### Crystals that contain antimony: Poisson's ratio, elastic constant C44, minimum optical phonon frequency and elastic constant C11

The table below lists the Poisson's ratio, elastic constant C44, minimum optical phonon frequency and elastic constant C11 of 6 crystals that contain antimony, calculated with r2SCAN+D3(BJ) in VASP.

\begin{tabular}{lrrrrr}
\hline
crystal & structure & Poisson's ratio & C44 (GPa) & min. optical phonon at Γ (cm⁻¹) & C11 (GPa) \\
\hline
BiSb7 & R3m & 0.23 & 31.9 & 41.35 & 97.10 \\
BiSbS3 & R3m & 0.25 & 17.4 & 45.03 & 98.16 \\
Sb4Se3 & R-3m & 0.25 & 25.7 & 26.78 & 91.27 \\
Al3GaSb2P2 & P-4m2 & 0.26 & 50.2 & 40.02 & 137.71 \\
GaInSb2 & P3m1 & 0.27 & 21.4 & 29.21 & 84.01 \\
AlGaInSb3 & P3m1 & 0.28 & 25.4 & 16.24 & 90.15 \\
\hline
\end{tabular}

A higher minimum optical phonon frequency generally goes together with a higher elastic constant C11 in this table. BiSb7 and Al3GaSb2P2 run against this tendency. BiSb7 has the higher minimum optical phonon frequency of the two (41.35 cm⁻¹ against 40.02 cm⁻¹), yet its elastic constant C11 is lower (97.10 GPa against 137.71 GPa). The elastic constant C11 ranges from 84.01 GPa for GaInSb2 to 137.71 GPa for Al3GaSb2P2.